Band gap, mean nearest-neighbour distance, ionisation energy and electron affinity of single layers that contain bromine

The values of band gap, mean nearest-neighbour distance, ionisation energy and electron affinity in this table are calculated, not measured. They come from r2SCAN runs in VASP 6.6.1 for 10 single layers that contain bromine.

```
crystal   band gap (eV)  mean nearest-neighbour distance (Å)  ionisation energy (eV)  electron affinity (eV)
Zn3CoBr8           1.70                                2.606                   6.971                    5.27
CoBr2              1.51                                2.587                   6.722                    5.21
ZnBr2              4.07                                2.621                   7.390                    3.32
Mg2BrCl3           4.40                                2.479                   6.993                    2.60
MnBr2              2.68                                2.696                   6.558                    3.88
NbS2Br2            1.90                                2.394                   5.896                    4.00
CrFeBr6            1.20                                2.512                   7.086                    5.89
GeSnPBr            1.26                                2.578                   5.506                    4.24
ZnCo3Br8           1.53                                2.592                   6.772                    5.25
SbBrO              2.03                                2.541                   7.001                    4.97
```

The largest mean nearest-neighbour distance here is 2.696 Å, for MnBr2. The smallest is 2.394 Å, for NbS2Br2. In this set, the mean nearest-neighbour distance does not follow the band gap in any clear way.